We calculated the change in volume per atom, density of states near the Fermi level and distance to the site's neighbours of 15 point defects in crystals that contain indium with HSE06, using the unnamed code. The results are listed below.

\begin{tabular}{lrrrrr}
\hline
crystal & crystal structure & defect & change in volume (\%) & DOS within 0.4 eV of the Fermi level (states/eV per atom) & mean distance to neighbours (Å) \\
\hline
Hf4InN3 & P6\_3/mmc & P-doped, cell of 48 atoms & 1.9 & 0.20 & 2.399 \\
InP & rock salt & N-doped, cell of 32 atoms & 0.6 & 0.24 & 2.619 \\
In3Pd2 & P-3m1 & Pb-doped, cell of 30 atoms & 0.9 & 0.24 & 2.806 \\
Sc3InN2 & P6\_3/mmc & 25\% P & 8.6 & 0.26 & 2.510 \\
InNi3Sn2 & P6/mmm & Ga-doped, cell of 36 atoms & -0.8 & 0.28 & 2.558 \\
Hf2InN & P6\_3/mmc & W-doped, cell of 32 atoms & -1.3 & 0.29 & 2.241 \\
In2Au & antifluorite & Ag-doped, cell of 24 atoms & -0.6 & 0.30 & 2.887 \\
InNi & CsCl type & Zn-doped, cell of 32 atoms & -1.3 & 0.32 & 2.644 \\
In2Ag & I4/mcm & 25\% Cd & 2.3 & 0.34 & 3.025 \\
Ca3InO & Pm-3m & Hf-doped, cell of 35 atoms & -0.9 & 0.36 & 2.094 \\
In2Pt & antifluorite & Pb-doped, cell of 24 atoms & 0.9 & 0.37 & 2.812 \\
In & I4/mmm & Li-doped, cell of 32 atoms & -1.3 & 0.39 & 3.280 \\
Ti2In5 & P4/mbm & 12.5\% Zr & 1.3 & 0.49 & 3.053 \\
Sc6In2O & Fm-3m & Pb-doped, cell of 36 atoms & 0.2 & 0.86 & 3.191 \\
Sc9ZrIn2 & P4/mmm & Y-doped, cell of 24 atoms & 1.3 & 0.98 & 3.261 \\
\hline
\end{tabular}

- The distance to the site's neighbours ranges from 2.094 Å for Hf-doped Ca3InO to 3.280 Å for Li-doped In.
- Compared pair by pair, the crystal whose distance to the site's neighbours is larger usually has the higher density of states near the Fermi level too.
- Pb-doped In3Pd2 and Hf-doped Ca3InO run counter to this tendency. The distance to the site's neighbours of Pb-doped In3Pd2 (2.806 Å) exceeds that of Hf-doped Ca3InO (2.094 Å), whereas the density of states near the Fermi level of Pb-doped In3Pd2 (0.24 states/eV per atom) is lower than that of Hf-doped Ca3InO (0.36 states/eV per atom).
- With a distance to the site's neighbours of 3.280 Å for Li-doped In and 3.261 Å for Y-doped Sc9ZrIn2, the two are close, yet their densities of states near the Fermi level differ: 0.39 states/eV per atom against 0.98 states/eV per atom.
- For the 3 entries that contain nitrogen, the mean distance to the site's neighbours comes to 2.383 Å. The other entries average 2.853 Å.